### Crystals that contain thallium: volume per atom, minimum direct gap and density

I run optB88-vdW calculations in CP2K 2026.2 for 10 crystals that contain thallium, and the table shows the resulting volume per atom, minimum direct gap and density. I include the mean atomic mass for comparison, but it comes straight from the formula, not from the calculations.

```
crystal             volume per atom (Å³)  minimum direct gap (eV)  density (g/cm³)  mean atomic mass (u)
LuTlSe2 (R-3m)                      28.4                     1.84             7.86                   134
InTlTe2 (I4/mcm)                    34.6                     0.69             6.89                   144
Tl3AsSeS2 (Cm)                      28.7                     0.76             6.86                   119
InTlSe2 (I4/mcm)                    29.3                     0.69             6.76                   119
LaTlTe2 (R-3m)                      38.7                     1.62             6.43                   150
LaTlSe2 (R-3m)                      32.7                     2.05             6.37                   125
TlBr (rock salt)                    38.1                     2.19             6.20                   142
InTlS2 (I4/mcm)                     26.5                     0.91             6.00                    96
LaTlS2 (R-3m)                       29.6                     2.45             5.72                   102
CsNaYTlCl6 (F-43m)                  30.0                     4.29             3.66                    66
```

With one element going down a group (LaTlS2 2.45 eV, LaTlSe2 2.05 eV, LaTlTe2 1.62 eV), the minimum direct gap falls step by step. I see a tendency for the minimum direct gap to be smaller in crystals whose density is higher. LuTlSe2 and InTlSe2 go against this: LuTlSe2 has the higher density (7.86 g/cm³ against 6.76 g/cm³), yet its minimum direct gap is larger, 1.84 eV against 0.69 eV. One more counterexample involves InTlS2 and LaTlSe2. For InTlS2 the density is 6.00 g/cm³, and for LaTlSe2 it is 6.37 g/cm³, so LaTlSe2 has the higher density, but the minimum direct gap of LaTlSe2 (2.05 eV) is larger than that of InTlS2 (0.91 eV). Of the crystals in the table, 3 contain indium. Their mean minimum direct gap is 0.76 eV, against 2.17 eV for the others.